For each of 13 crystals that contain arsenic the table gives formation energy and density from PBEsol calculations run in Quantum ESPRESSO 7.5. Whether each of these crystals can actually be made is not settled by such calculations, and some are purely hypothetical.

```
crystal              formation energy (eV/atom)  density (g/cm³)
AlIn3SbAs3 (Pmm2)                         -0.19             5.26
Li4CuAsF3 (P6/mmm)                        -1.64             3.26
Al3Ga3As2N4 (Pmm2)                        -0.55             4.86
In7As3P3N (Imm2)                          -0.10             5.44
Al2InAsP2 (P3m1)                          -0.39             3.71
Ga2In5SbAs6 (R3m)                         -0.17             5.54
RbAsO2 (Pbcm)                             -1.52             4.05
AlIn5As6 (Cm)                             -0.23             5.34
Al2GaAs3 (P3m1)                           -0.39             4.22
Ga2In2SbAsP2 (P3m1)                       -0.15             5.13
Al3GaInAs5 (Imm2)                         -0.35             4.46
GaIn3As3P (Pm)                            -0.22             5.34
CsHgAs3O6 (R3)                            -1.12             4.93
```

On the whole, the density is higher for crystals whose formation energy is higher. The tendency fails for Al2InAsP2 compared with CsHgAs3O6. Its formation energy is higher (-0.39 eV/atom against -1.12 eV/atom), but its density is lower (3.71 g/cm³ against 4.93 g/cm³). The formation energy ranges from -1.64 eV/atom for Li4CuAsF3 to -0.10 eV/atom for In7As3P3N.